## A table of maximum atomic spin moment, mean nearest-neighbour distance and density of states near the Fermi level for crystals that contain vanadium

Using VASP with LDA, we obtained the maximum atomic spin moment, mean nearest-neighbour distance and density of states near the Fermi level of 9 crystals that contain vanadium, listed below.

```
crystal	max. spin moment of an atom (μB)	mean nearest-neighbour distance (Å)	DOS within 0.2 eV of the Fermi level (states/eV per atom)
VMnS4 (Cmmm)	1.2	2.2232	0.81
HfTiVO6 (P3m1)	1.0	2.0205	0.31
BaCaVO4 (I4mm)	0.6	2.0798	0.39
VWO5 (Amm2)	0.5	1.8540	0.43
VCu2BrN2 (P-6m2)	0.1	2.0695	0.86
VPt3 (I4/mmm)	0.0	2.7071	1.00
VMoTe2S2 (P-6m2)	0.0	2.5198	0.64
TaVS2 (R-3m)	0.0	2.4465	1.11
ZrVGe2 (P4/mmm)	0.0	2.5811	0.83
```

The density of states near the Fermi level ranges from 0.31 states/eV per atom for HfTiVO6 to 1.11 states/eV per atom for TaVS2. Crystals with a larger maximum atomic spin moment tend to have a lower density of states near the Fermi level. An exception appears for VCu2BrN2 and VMoTe2S2, where VCu2BrN2 has the larger maximum atomic spin moment (0.1 μB against 0.0 μB) but a higher density of states near the Fermi level (0.86 states/eV per atom against 0.64 states/eV per atom). The mean density of states near the Fermi level comes to 0.38 states/eV per atom across the 3 crystals that contain oxygen, and to 0.88 states/eV per atom across the others.